Computed mean nearest-neighbour distance, shear modulus and bulk modulus across crystals of four elements

Calculated mean nearest-neighbour distance, shear modulus and bulk modulus are given for 18 crystals of four elements, using PET-OMat-S as implemented in UPET.

| crystal | mean nearest-neighbour distance (Å) | shear modulus (GPa) | bulk modulus (GPa) |
|---|---|---|---|
| NaLi4Ag3Se4 (P-43m) | 2.72 | 12.60 | 40.01 |
| CdSnAsP (Cc) | 2.59 | 26.29 | 48.46 |
| Si3Ge8SnPb2 (Cm) | 2.51 | 31.16 | 49.95 |
| Mg5Zn3SeS7 (P3m1) | 2.42 | 21.76 | 57.60 |
| YCd4PO4 (P4/mmm) | 2.35 | 32.50 | 85.93 |
| Ni3CuSn2Bi (Cm) | 2.57 | 30.35 | 95.80 |
| TaNbSb2As2 (Cm) | 2.74 | 67.34 | 105.15 |
| In2Co3Pd3Sb2 (Pmm2) | 2.59 | 30.79 | 108.54 |
| Li3Hf2Ir3B (R3m) | 2.23 | 65.66 | 147.22 |
| K2TiMoO6 (P4/mmm) | 2.10 | 104.75 | 149.49 |
| NiIrSiGe (Pmn2_1) | 2.39 | 70.35 | 164.40 |
| Ti4CrFe2Ni (R3m) | 2.54 | 66.64 | 167.57 |
| Ti3Co2NiSi3 (Amm2) | 2.42 | 88.99 | 174.11 |
| Hf2CoPt3Si4 (Cm) | 2.44 | 63.85 | 180.64 |
| Co3RuSi3Ge (R3) | 2.34 | 94.33 | 196.35 |
| TiTaCo2Si2 (P2_1/m) | 2.39 | 105.77 | 197.11 |
| Nb2RuWO8 (Cmm2) | 2.02 | 87.53 | 210.41 |
| Hf2Ti2CrC5 (R-3m) | 2.19 | 151.62 | 231.13 |

In general, shear modulus falls as mean nearest-neighbour distance rises in this set. This does not hold for TaNbSb2As2 and Mg5Zn3SeS7: TaNbSb2As2 has the larger mean nearest-neighbour distance (2.74 Å against 2.42 Å), but its shear modulus is higher (67.34 GPa against 21.76 GPa). A further exception is Ti3Co2NiSi3: its mean nearest-neighbour distance of 2.42 Å is larger than the 2.23 Å of Li3Hf2Ir3B, yet its shear modulus of 88.99 GPa is higher than that of Li3Hf2Ir3B (65.66 GPa). Across the set, mean nearest-neighbour distance spans 2.02 Å (Nb2RuWO8) to 2.74 Å (TaNbSb2As2).